With r2SCAN+SOC in the unnamed code, the elastic constant C33, elastic constant C13 and Debye temperature were calculated for 6 crystals that contain indium. The results are listed in the table.

```
crystal,C33 (GPa),C13 (GPa),elastic Debye temperature (K)
AlIn2Sb3 (P-3m1),71,50,186
Y2InPb5 (I4/mmm),66,49,131
Y2Al5In (I4/mmm),164,33,462
In4SbAsP2 (R3m),110,32,252
GaInSbAs (R3m),110,27,257
GaInBiAs (R3m),87,27,205
```

At the top of the range in Debye temperature stands Y2Al5In, with 462 K. At the bottom stands Y2InPb5, with 131 K. A tendency is seen between Debye temperature and elastic constant C33. Where the Debye temperature is higher, the elastic constant C33 is mostly higher too.